We calculate the effective electron masses of 13 crystals that contain oxygen with rSCAN, running VASP 6.6.1, and collect the results in this table. All structures use geometries that PBE relaxed beforehand. The formula alone fixes the mean atomic mass, so this column is not a calculated result.

```
crystal                    electron mass (mₑ)  mean atomic mass (u)
Mg3In2SiO8 (Cm)                         0.321                 32.76
Sc2GaInO6 (P-6m2)                       0.410                 37.04
Mg2Zn3CdO6 (P3m1)                       0.264                 37.76
SrTiO3 (cubic perovskite)               0.617                 36.70
LaLuAl2O6 (P4/mmm)                      0.535                 46.38
YScO3 (P3m1)                            0.977                 36.37
PbSO4 (Pmn2_1)                          0.792                 50.54
Ga2SiO5 (Pnma)                          0.348                 30.94
GdScO3 (P3m1)                           1.045                 50.04
Al2SiO5 (Pnma)                          0.417                 20.26
PbZrO3 (cubic perovskite)               0.293                 69.28
Sn2Bi2O7 (Fd-3m)                        0.397                 69.76
GeSnBi2O7 (Imma)                        0.415                 65.57
```

In these data, the effective electron mass does not follow the mean atomic mass in any clear way.